## Computed Poisson's ratio and lattice parameter c of crystals of space group P-31m

I calculated the Poisson's ratio and lattice parameter c of 7 crystals of space group P-31m with LDA in CP2K. The results are in the table.

```
crystal   Poisson's ratio   c (Å)
InGeTe3            0.2674  7.0166
GaGeTe3            0.2807  6.9614
BiI3               0.2789  6.7777
SbI3               0.2802  6.7458
AsI3               0.2970  6.7104
ScI3               0.2383  6.6575
GeSn2Se6           0.2729  5.9452
```

Across these crystals, the Poisson's ratio says little about the lattice parameter c. With one element replaced by the next down its group, the Poisson's ratio falls throughout: AsI3 0.2970, SbI3 0.2802, BiI3 0.2789.